Films with (110) faces that contain silicon and their maximum atomic spin moment and work function

For 13 films with (110) faces that contain silicon, the table gives the maximum atomic spin moment and work function. These values come from calculations with PBEsol, carried out in VASP 6.6.1.

```
crystal              crystal structure                     film  max. spin moment of an atom (μB)  work function (eV)
HfCoSi(110)               half-Heusler                    8.1 Å                               0.0                3.82
VNi2SiGe2(110)                       –    8 Å, V at the surface                               1.6                4.44
Ti3Mn3Rh3SiGe2(110)                  –  13 Å, Si at the surface                               2.7                4.53
Co3Pt2Si(110)                        –  11 Å, Si at the surface                               1.7                4.63
CoMoSi(110)               half-Heusler                    9.7 Å                               0.0                4.76
HfCoIrSi2(110)                    Cmme                    9.5 Å                               0.2                4.76
Mn5Al3Co10Si2(110)                   –  10 Å, Si at the surface                               3.3                4.79
CoRuSiGe(110)                     P4mm                    6.6 Å                               0.5                4.80
MnCo2Si(110)                   Heusler                    5.9 Å                               3.3                4.83
Mn2Fe5Si7(110)                       –  14 Å, Mn at the surface                               1.4                4.85
Fe2Pt3Si(110)                        –  11 Å, Si at the surface                               2.9                4.90
CoSi(110)                    CsCl type                    5.8 Å                               0.2                5.02
Co5W4Si6(110)                        –    9 Å, W at the surface                               0.2                5.10
```

Averaged over the 4 crystals that contain manganese, the maximum atomic spin moment comes to 2.7 μB. For the remaining crystals the mean is 0.8 μB. We see no systematic link between the maximum atomic spin moment and the work function among these crystals.